This table lists the shear modulus and Poisson's ratio of 10 crystals of three elements, which I calculated with MACE-MPA-0 in MACE.

| crystal | shear modulus (GPa) | Poisson's ratio |
|---|---|---|
| TiNbC2 (P4/mmm) | 196.8 | 0.2272 |
| Fe3Ni4Ir2 (Fmm2) | 94.2 | 0.3055 |
| TaWSi2 (P4/mmm) | 58.2 | 0.2779 |
| ZrSi2O6 (C2/c) | 51.1 | 0.2582 |
| GaCd2Ni3 (P4/mmm) | 39.9 | 0.3430 |
| HfTiS4 (Pc) | 36.3 | 0.2694 |
| GePb4C3 (P-43m) | 25.8 | 0.3264 |
| ZnCuO2 (R3m) | 22.8 | 0.4093 |
| In3SbAs2 (P3m1) | 18.0 | 0.3272 |
| CoPd3Si8 (Pmmm) | 13.1 | 0.4543 |

As a rule, the shear modulus is lower where the Poisson's ratio is higher, though not in every case. Against this tendency, the shear modulus of Fe3Ni4Ir2 (94.2 GPa) is higher than that of ZrSi2O6 (51.1 GPa), although Fe3Ni4Ir2 has a higher Poisson's ratio (0.3055 against 0.2582). I find the highest Poisson's ratio for CoPd3Si8 (0.4543) and the lowest Poisson's ratio for TiNbC2 (0.2272).